**Computed mean nearest-neighbour distance and surface energy for films that contain chlorine**

Here are the mean nearest-neighbour distance and surface energy I calculated for 7 films that contain chlorine, using PET-OMAD-S as implemented in UPET.

| crystal | crystal structure | film | mean nearest-neighbour distance (Å) | surface energy (J/m²) |
|---|---|---|---|---|
| KCl(001) | rock salt | 15.6 Å | 3.1031 | 0.128 |
| Os2P2NCl(010) | Pc | 5.6 Å | 2.0273 | 0.448 |
| Rb2PdCl6(111) | Fm-3m | 11.4 Å | 2.5589 | 0.067 |
| RbBa2PCl2(11-20) | P-6m2 | 4.5 Å | 3.0412 | 0.329 |
| CuCl(110) | zinc blende | 9.4 Å | 2.2416 | 0.011 |
| Na2Ag3Cl5(010) | C2/m | 3.9 Å | 2.4794 | 0.206 |
| CaCl2(111) | fluorite | 15.3 Å | 2.8598 | 0.181 |

In this set of crystals, knowing the surface energy tells you little about the mean nearest-neighbour distance. The largest mean nearest-neighbour distance belongs to KCl(001) and the smallest mean nearest-neighbour distance belongs to Os2P2NCl(010), with values of 3.1031 Å and 2.0273 Å.